Calculated values of Poisson's ratio, basal-plane Drude plasma energy and Debye temperature are given below for 8 crystals of four elements. All calculations used PBEsol and were run in the unnamed plane-wave code.

\begin{tabular}{lrrrr}
\hline
crystal & structure & Poisson's ratio & basal-plane Drude plasma energy (eV) & elastic Debye temperature (K) \\
\hline
TaV2CN2 & P3m1 & 0.231 & 4.228 & 746.6 \\
Ta2VCN2 & P3m1 & 0.233 & 4.433 & 636.8 \\
Hf2TiC2N & P-3m1 & 0.194 & 5.670 & 628.3 \\
Ta2NbCN2 & P-6m2 & 0.232 & 4.621 & 618.7 \\
WMoSi2Ge2 & P4/mmm & 0.175 & 2.381 & 575.9 \\
Al3NiCuRu & P4mm & 0.284 & 5.551 & 507.8 \\
InNiAuSn & P3m1 & 0.352 & 7.715 & 230.2 \\
AuPdSnSb & P3m1 & 0.371 & 6.876 & 202.6 \\
\hline
\end{tabular}

The basal-plane Drude plasma energy ranges from 2.381 eV for WMoSi2Ge2 to 7.715 eV for InNiAuSn. On the whole, crystals with a higher Poisson's ratio also have a higher basal-plane Drude plasma energy. Compare Ta2VCN2 with Hf2TiC2N: Poisson's ratio 0.233 against 0.194, basal-plane Drude plasma energy 4.433 eV against 5.670 eV. Here the higher Poisson's ratio comes with a lower basal-plane Drude plasma energy, contrary to the tendency.